# Films with (11-20) faces that contain tellurium: calculated band gap, electron affinity and ionisation energy

The following table gives calculated values for the band gap, electron affinity and ionisation energy of 16 films with (11-20) faces that contain tellurium. The calculations were carried out in GPAW 26.7.0 with HSE06@PBE. It should be mentioned that the crystal structures were taken from an earlier relaxation with PBEsol.

| crystal | crystal structure | film | band gap (eV) | electron affinity (eV) | ionisation energy (eV) |
|---|---|---|---|---|---|
| Zn3Te2Se(11-20) | P3m1 | 4.2 Å | 3.27 | 2.775 | 6.04 |
| Mg3TeSeS(11-20) | P3m1 | 6.4 Å | 3.15 | 2.981 | 6.13 |
| Mg5Zn5Te4Se6(11-20) | – | 10 Å, Te at the surface | 3.15 | 3.165 | 6.31 |
| Zn4TeSe2S(11-20) | P3m1 | 8.0 Å | 2.85 | 3.223 | 6.08 |
| Zn2TeSe(11-20) | P3m1 | 8.3 Å | 2.79 | 3.230 | 6.02 |
| Mg2Zn2TeSe3(11-20) | – | 8 Å, Te at the surface | 3.28 | 3.261 | 6.54 |
| TlBiTeSe(11-20) | R3m | 4.4 Å | 1.78 | 3.289 | 5.07 |
| Sn2PbTe2Se(11-20) | P3m1 | 4.4 Å | 1.41 | 3.443 | 4.85 |
| Zn2HgTe3(11-20) | P3m1 | 8.8 Å | 2.03 | 3.507 | 5.54 |
| CdTe(11-20) | wurtzite | 11.5 Å | 2.21 | 3.540 | 5.75 |
| GeSnTeS(11-20) | R3m | 4.1 Å | 1.56 | 3.615 | 5.17 |
| ZnCd2Te2S(11-20) | P3m1 | 8.6 Å | 2.26 | 3.619 | 5.88 |
| SnPbTeSe(11-20) | R3m | 8.7 Å | 1.17 | 3.634 | 4.80 |
| Zn2Cd2Te3S(11-20) | – | 9 Å, S at the surface | 2.15 | 3.727 | 5.88 |
| Sn2TeSe(11-20) | R-3m | 8.7 Å | 0.90 | 3.747 | 4.64 |
| GeSn2Te2Se(11-20) | P3m1 | 8.5 Å | 0.89 | 3.844 | 4.73 |

The band gap ranges from 0.89 eV for GeSn2Te2Se(11-20) to 3.28 eV for Mg2Zn2TeSe3(11-20). Broadly speaking, the ionisation energy increases with the band gap in this set, so that a larger band gap generally means a higher ionisation energy. The trend does not hold for Zn3Te2Se(11-20) and Mg3TeSeS(11-20). Although the band gap of Zn3Te2Se(11-20) is larger (3.27 eV compared with 3.15 eV), its ionisation energy of 6.04 eV is lower than the 6.13 eV of Mg3TeSeS(11-20).